Worked example: elastic constant C44, bulk modulus and formation energy of crystals that contain antimony

The table below lists the elastic constant C44, bulk modulus and formation energy of 13 crystals that contain antimony, all calculated with PBEsol in VASP.

| crystal | C44 (GPa) | bulk modulus (GPa) | formation energy (eV/atom) |
|---|---|---|---|
| BaSb2O6 (P-31m) | 34.64 | 94 | -2.018 |
| YPtSb (half-Heusler) | 53.94 | 110 | -1.235 |
| BaCaLi2Sb2 (P-3m1) | 30.14 | 37 | -0.976 |
| Hf4CoIr3Sb4 (P-43m) | 80.49 | 167 | -0.875 |
| LaNiSb (half-Heusler) | 25.43 | 89 | -0.875 |
| LiSbTe2 (P-3m1) | 24.31 | 35 | -0.442 |
| Ga4SbP3 (P-43m) | 56.58 | 73 | -0.275 |
| Nb6BiSb (Pm-3) | 68.24 | 182 | -0.187 |
| In3SbAs2 (P3m1) | 20.98 | 50 | -0.133 |
| In5Sb3As2 (R3m) | 19.43 | 47 | -0.101 |
| NaSbN2 (I-42d) | 50.10 | 66 | 0.090 |
| GaB2SbAs2 (I-4m2) | 85.49 | 98 | 0.146 |
| B3SbAs2 (I-4m2) | 126.72 | 127 | 0.159 |

Looking down the elastic constant C44 column, the values run from 19.43 GPa for In5Sb3As2 up to 126.72 GPa for B3SbAs2. As a general tendency, where the bulk modulus is higher, the elastic constant C44 is higher too. This does not hold for every pair. Although the bulk modulus of BaSb2O6 (94 GPa) is higher than that of Ga4SbP3 (73 GPa), the elastic constant C44 of BaSb2O6 is lower: 34.64 GPa against 56.58 GPa.